For 6 crystals of space group R3m that contain sulfur, phonon-limited electron mobility at 300 K, phonon-limited hole mobility at 300 K and density were calculated with r2SCAN+D3(BJ), using VASP 6.6.1. The results are collected below. For the mobility, the bands were fitted to HSE06 in VASP, and the electron–phonon couplings come from a GGA in Quantum ESPRESSO.

\begin{tabular}{lrrr}
\hline
crystal & electron mobility at 300 K (cm²/(V s)) & hole mobility at 300 K (cm²/(V s)) & density (g/cm³) \\
\hline
WTeS & 327.6 & 167.9 & 8.89 \\
In2SeS & 719.7 & 90.8 & 5.07 \\
Ga2SeS & 102.4 & 79.4 & 4.51 \\
InS & 593.5 & 76.5 & 4.62 \\
GaS & 92.5 & 66.7 & 3.94 \\
Al2SeS & 122.0 & 37.7 & 2.95 \\
\hline
\end{tabular}

In general, the density increases with the phonon-limited hole mobility at 300 K, though not in every case. Ga2SeS and InS go against this. Ga2SeS has the higher phonon-limited hole mobility at 300 K (79.4 cm²/(V s) against 76.5 cm²/(V s)), yet its density, 4.51 g/cm³, is lower than that of InS, 4.62 g/cm³. WTeS has the highest density in the table (8.89 g/cm³), and Al2SeS has the lowest density (2.95 g/cm³). Down the group, the density increases steadily: Al2SeS 2.95 g/cm³, Ga2SeS 4.51 g/cm³, In2SeS 5.07 g/cm³.